We consider 8 crystals of space group R3m. Their elastic constant C11, formation energy and elastic constant C13 were calculated with the unnamed code at the rVV10 level and are listed below.

| crystal | C11 (GPa) | formation energy (eV/atom) | C13 (GPa) |
|---|---|---|---|
| Sb2TeSe2 | 81.9 | -0.2199 | 24.87 |
| WSe2 | 176.2 | -0.4585 | 16.68 |
| GeSb2S4 | 91.2 | -0.3492 | 24.10 |
| GaInSe2 | 70.0 | -0.4958 | 14.28 |
| InSbSe3 | 72.9 | -0.3656 | 23.53 |
| WS2 | 227.4 | -0.8997 | 15.77 |
| In2TeSe | 54.1 | -0.3728 | 14.39 |
| SnSb2Te2Se2 | 75.2 | -0.2496 | 24.80 |

As the elastic constant C13 increases, the formation energy mostly increases too. Compare WSe2 with In2TeSe. The elastic constant C13 is higher for WSe2 (16.68 GPa, against 14.39 GPa), while the formation energy of WSe2 is lower (-0.4585 eV/atom, against -0.3728 eV/atom).